A comparison of elastic constant C33 and bulk modulus across crystals of four elements

For 17 crystals of four elements, the elastic constant C33 and bulk modulus were calculated with PET-OMat-S using UPET, and the results are gathered in the following table.

| crystal | C33 (GPa) | bulk modulus (GPa) |
|---|---|---|
| LaLuIr6B4 (P6/mmm) | 298 | 242 |
| CaMgTa2N4 (I-4m2) | 421 | 216 |
| ScAl2GaN4 (P4mm) | 354 | 210 |
| Sc2AlIn2N5 (R3m) | 389 | 187 |
| Al4CoNiPt2 (P4/mmm) | 214 | 172 |
| B4As2PN (P-42m) | 322 | 164 |
| CoIrRuSi6 (I4mm) | 202 | 162 |
| Al4CoNiPt2 (I4mm) | 195 | 160 |
| ScTaFe3Pt3 (P-4m2) | 163 | 118 |
| Mn3Co2PtSb3 (P3m1) | 180 | 114 |
| Mn6ZnAgC2 (P4/mmm) | 222 | 107 |
| HfMn6Ge2Sn4 (P6/mmm) | 233 | 100 |
| MgZn3CdS5 (R3m) | 115 | 61 |
| Zn3Cd5SeS7 (P3m1) | 106 | 55 |
| ZnCd5Se3S3 (P3m1) | 88 | 50 |
| Mg6TeSeS4 (P3m1) | 81 | 47 |
| Mg4PbAs2P2 (P4/mmm) | 69 | 38 |

The bulk modulus and the elastic constant C33 broadly move together in this set, so that crystals with a higher bulk modulus mostly show a higher elastic constant C33 as well. An exception can be seen in Al4CoNiPt2 (I4mm) compared with HfMn6Ge2Sn4, since Al4CoNiPt2 (I4mm) has a higher bulk modulus (160 GPa as opposed to 100 GPa) but a lower elastic constant C33 (195 GPa as opposed to 233 GPa).